For 10 crystals that contain gallium, the table gives the band gaps. These values come from calculations with r2SCAN0, carried out in the unnamed plane-wave code. The geometry of each crystal comes from an earlier relaxation with PBE. The column for mean atomic mass is determined by the formula alone, not by the calculations.

| crystal | structure | band gap (eV) | mean atomic mass (u) |
|---|---|---|---|
| AlGa5N6 | P3m1 | 4.21 | 38 |
| Sc7GaN8 | C2/m | 2.18 | 31 |
| Ga5InN6 | P3m1 | 2.76 | 46 |
| Ga4SbAsP2 | R3m | 1.01 | 67 |
| GaInAg2Se4 | I-4 | 1.91 | 90 |
| Ga2P3H3O9 | P6_3/m | 8.32 | 22 |
| GaBSb2 | P-4m2 | 1.04 | 81 |
| ScAlGa2In2N6 | Cm | 3.22 | 44 |
| ScGa3In2N6 | Cm | 2.97 | 47 |
| LaSc2GaO6 | R3 | 7.23 | 39 |

- Of all the crystals listed, Ga2P3H3O9 has the largest band gap (8.32 eV) and Ga4SbAsP2 the smallest (1.01 eV).
- As a rule, though not a strict one, the crystals with a larger band gap are those with a lower mean atomic mass.
- ScAlGa2In2N6 does not fit this tendency: its band gap is larger than that of Sc7GaN8 (3.22 eV against 2.18 eV), yet its mean atomic mass is higher (44 u against 31 u).